The bulk modulus and shear modulus given here for 14 crystals that contain oxygen are computed values. They come from PBE calculations carried out with SIESTA 5.4.2. The mean atomic mass is given for reference. It is obtained from the formula, not from the calculations.

\begin{tabular}{lrrrr}
\hline
crystal & structure & bulk modulus (GPa) & shear modulus (GPa) & mean atomic mass (u) \\
\hline
OsO3 & ReO3 type & 233.1 & 121 & 60 \\
Zr3GeO8 & Cmmm & 189.4 & 94 & 40 \\
WO3 & P6/mmm & 180.8 & 113 & 58 \\
SiSn3O8 & Immm & 175.3 & 72 & 43 \\
SrTi2PbO6 & Fm-3m & 174.4 & 103 & 49 \\
Mg2SiO4 & spinel & 165.8 & 113 & 20 \\
Sr2ZrPbO6 & Fm-3m & 133.3 & 61 & 57 \\
MgZnO2 & Cm & 123.2 & 41 & 30 \\
MgZnO2 & P-4m2 & 118.0 & 37 & 30 \\
Na2TaNbO6 & R3 & 114.8 & 58 & 42 \\
Sr2MgBiO6 & Fm-3m & 97.2 & 53 & 50 \\
MgO & Pm-3n & 84.4 & 31 & 20 \\
LiAgO & P4/mmm & 76.6 & 34 & 44 \\
KLi2AuO2 & I4mm & 52.9 & 22 & 47 \\
\hline
\end{tabular}

There is a tendency for shear modulus and bulk modulus to move in the same direction. Crystals with a higher shear modulus mostly show a higher bulk modulus. Compare Mg2SiO4 with Zr3GeO8. The shear modulus is 113 GPa for Mg2SiO4 and 94 GPa for Zr3GeO8. The bulk modulus, however, is 165.8 GPa for Mg2SiO4 and 189.4 GPa for Zr3GeO8, so that of Mg2SiO4 is lower.

Another exception is found for Na2TaNbO6 and MgZnO2 (Cm). The shear modulus of Na2TaNbO6 is higher, at 58 GPa compared with 41 GPa for MgZnO2 (Cm). Yet the bulk modulus of Na2TaNbO6 is lower, at 114.8 GPa compared with 123.2 GPa. Of all crystals listed, OsO3 has the highest bulk modulus (233.1 GPa). KLi2AuO2 has the lowest bulk modulus (52.9 GPa).